### Comparing crystals that contain aluminium by shear modulus, refractive index and formation energy

None of the numbers below were measured. The shear modulus, refractive index and formation energy of these 8 crystals that contain aluminium were calculated with PBEsol in VASP.

| crystal | structure | shear modulus (GPa) | long-wavelength refractive index | formation energy (eV/atom) |
|---|---|---|---|---|
| ScAlGa2S6 | R3 | 30.1 | 3.098 | −1.0074 |
| Zn3Al3As2PS3 | Cm | 38.0 | 2.746 | −0.6474 |
| Ba3Al3SiGe2H3 | R3 | 40.5 | 3.907 | −0.5480 |
| GaAlP2 | P-4m2 | 49.2 | 3.077 | −0.4856 |
| AlGaInN3 | P2_1 | 90.3 | 2.453 | −0.7158 |
| NbAlPb2O6 | Fm-3m | 95.7 | 2.619 | −2.2620 |
| Al6TeO12 | R-3 | 116.8 | 1.923 | −2.6218 |
| AlB3N4 | Amm2 | 214.6 | 2.180 | −1.1084 |

Of all the crystals here, AlB3N4 has the highest shear modulus (214.6 GPa) and ScAlGa2S6 the lowest (30.1 GPa). Look down the table and a trend appears: crystals whose shear modulus is higher usually have a refractive index that is lower. Not every crystal fits. Ba3Al3SiGe2H3 has a shear modulus of 40.5 GPa and ScAlGa2S6 one of 30.1 GPa, so the shear modulus of Ba3Al3SiGe2H3 is higher. Yet the refractive index of Ba3Al3SiGe2H3 is higher: 3.907 against 3.098.